**Calculated mean nearest-neighbour distance and surface energy of films that contain copper**

The table lists the mean nearest-neighbour distance and surface energy of 11 films that contain copper, as calculated with PET-OMAD-S in UPET.

| crystal | crystal structure | film | mean nearest-neighbour distance (Å) | surface energy (J/m²) |
|---|---|---|---|---|
| CuCl(11-20) | wurtzite | 5.6 Å | 2.209 | 0.0 |
| Al3Cu(010) | C2/m | 9.8 Å | 2.593 | 1.1 |
| CuS(001) | Cmcm | 5.5 Å | 2.174 | 0.7 |
| Al2Cu(010) | Cmmm | 11.6 Å | 2.623 | 1.2 |
| Ti2CuAg(110) | P4mm | 4.5 Å | 2.538 | 1.8 |
| CuIr2(101) | I4/mcm | 3.5 Å | 2.481 | 1.7 |
| Al3CuPt(11-20) | P3m1 | 8.5 Å | 2.484 | 1.3 |
| CuAuSn2(10-10) | P-3m1 | 3.7 Å | 2.627 | 0.7 |
| Al2CuRu(110) | P4/mmm | 8.7 Å | 2.527 | 1.8 |
| Zn3CuAg(11-20) | P3m1 | 6.4 Å | 2.498 | 1.1 |
| CuRhO2(10-10) | R-3m | 3.5 Å | 1.817 | 1.2 |

No clear connection between the surface energy and the mean nearest-neighbour distance can be seen among these crystals.